## Table of films that contain yttrium with band gap and ionisation energy

Each row of the table is one of 8 films that contain yttrium. The columns give the band gap and ionisation energy. These are results of LDA calculations in VASP. The structures used here come from an earlier relaxation with PBE.

```
crystal            crystal structure                    film  band gap (eV)  ionisation energy (eV)
Y2Si2O7(110)                    C2/m                  16.3 Å           4.08                    6.65
KYC4(010)                       C2/m                   9.7 Å           2.31                    5.74
YScAlInN4(010)                    Cm                   8.8 Å           1.28                    4.49
YScInN3(010)                       –   7 Å, Y at the surface           1.10                    4.25
YSc3In3Bi2N9(010)                  –  7 Å, Bi at the surface           0.59                    4.04
Y2Sc2InN5(110)                I4/mmm                   9.5 Å           0.71                    3.84
Y2ScInN4(100)                  I-4m2                   4.8 Å           0.98                    3.79
YScAlN3(100)                    C2/m                   9.6 Å           0.85                    3.51
```

No crystal in the table has an ionisation energy above that of Y2Si2O7(110), which is 6.65 eV. No crystal has one below that of YScAlN3(100), which is 3.51 eV. As a rule, a larger band gap goes with a higher ionisation energy in this table. Not every pair follows the trend. For Y2ScInN4(100), the band gap is 0.98 eV and the ionisation energy is 3.79 eV. For YSc3In3Bi2N9(010), they are 0.59 eV and 4.04 eV. So Y2ScInN4(100) has the larger band gap but the lower ionisation energy.